Calculations with PBE, run in Quantum ESPRESSO 7.5, provide the band gap and lattice parameter a of the 6 crystals with the zinc-blende structure that contain arsenic below. The calculations do not produce the mean atomic mass. The formula alone determines it.

```
crystal  band gap (eV)  a (Å)  mean atomic mass (u)
ScAs             1.569  6.116                    60
AlAs             1.495  5.734                    51
BAs              1.208  4.819                    43
InAs             0.000  6.186                    95
TiAs             0.000  5.762                    61
AsTe             0.000  6.635                   101
```

With mean atomic masses of 60 u and 61 u, ScAs and TiAs are close in mean atomic mass. Their band gaps, 1.569 eV and 0.000 eV, are not. The table shows a tendency for the band gap to be smaller when the mean atomic mass is higher. ScAs runs against this trend. Its mean atomic mass is higher than that of BAs (60 u against 43 u), yet its band gap is larger (1.569 eV against 1.208 eV).